Crystals of three elements: formation energy and minimum optical phonon frequency

Listed here are 10 crystals of three elements together with their formation energy and minimum optical phonon frequency, each obtained from a MACE-MPA-0 calculation in MACE.

```
crystal            formation energy (eV/atom)  min. optical phonon at Γ (cm⁻¹)
In2AsN (P-4m2)                           0.06                               68
TiCo4Mo (R-3m)                          -0.13                               63
ScMnCo (Amm2)                           -0.28                               88
ZrW4N5 (I4/m)                           -0.38                              -55
Al6AsP5 (P3m1)                          -0.61                               58
AlGaS3 (R-3c)                           -0.69                              -97
ScVPt2 (Amm2)                           -0.72                               60
LiTlCl3 (Fm-3m)                         -0.98                             -174
SrZnO2 (P4/mmm)                         -1.90                             -228
Mg3Zr2O7 (Cmc2_1)                       -3.07                              -94
```

On the whole, the minimum optical phonon frequency follows the formation energy. Where the formation energy is higher, the minimum optical phonon frequency is usually higher too. Not every pair follows it, however. For ZrW4N5 the formation energy is -0.38 eV/atom and for ScVPt2 it is -0.72 eV/atom, so ZrW4N5 has the higher formation energy, but its minimum optical phonon frequency of -55 cm⁻¹ is lower than the 60 cm⁻¹ found for ScVPt2. LiTlCl3 and Mg3Zr2O7 likewise run against the tendency, since LiTlCl3 combines the higher formation energy of the two, -0.98 eV/atom versus -3.07 eV/atom, with a minimum optical phonon frequency of -174 cm⁻¹ that is lower than the -94 cm⁻¹ found for Mg3Zr2O7.

The phonon frequencies below include negative entries, which by convention mark imaginary modes and indicate that this form of the structure is not stable.